## Computed maximum zone-centre phonon frequency without LO shift, density and mean nearest-neighbour distance, crystals of space group I4/mmm

The table below gives calculated maximum zone-centre phonon frequency without LO shift, density and mean nearest-neighbour distance for 10 crystals of space group I4/mmm, obtained with PW91 as implemented in SIESTA 5.4.2. Mean atomic masses are included for reference and are derived from the formulae, not from the calculations.

```
crystal,mean atomic mass (u),"max. phonon at Γ, no LO shift (cm⁻¹)",density (g/cm³),mean nearest-neighbour distance (Å)
Li2Sc,19.6,384.82,1.6,2.88
K2NiO2,33.8,795.67,2.8,2.13
TiAl3,32.2,340.48,3.3,2.72
Al2Ni,37.6,450.05,4.6,2.54
YSc2N3,36.8,577.22,4.8,2.23
NaSn2,86.8,169.71,5.0,3.24
ScCu2,57.3,254.53,6.4,2.67
ScAg2,86.9,205.24,7.7,2.91
Al2Pt,83.0,431.75,8.9,2.61
ScAu2,146.3,216.29,13.2,2.88
```

In most cases, the entries with a higher maximum zone-centre phonon frequency without LO shift are those with a smaller mean nearest-neighbour distance. Li2Sc and ScCu2 go against this tendency. The maximum zone-centre phonon frequency without LO shift of Li2Sc is higher (384.82 cm⁻¹ compared with 254.53 cm⁻¹), but its mean nearest-neighbour distance, at 2.88 Å, is larger than the 2.67 Å of ScCu2. The entries ScCu2 254.53 cm⁻¹, ScAg2 205.24 cm⁻¹, ScAu2 216.29 cm⁻¹ differ in a single element, taken from successive rows of one group. The maximum zone-centre phonon frequency without LO shift does not change in one direction throughout. K2NiO2 has the highest maximum zone-centre phonon frequency without LO shift of all entries, at 795.67 cm⁻¹. At the other end is NaSn2, with 169.71 cm⁻¹.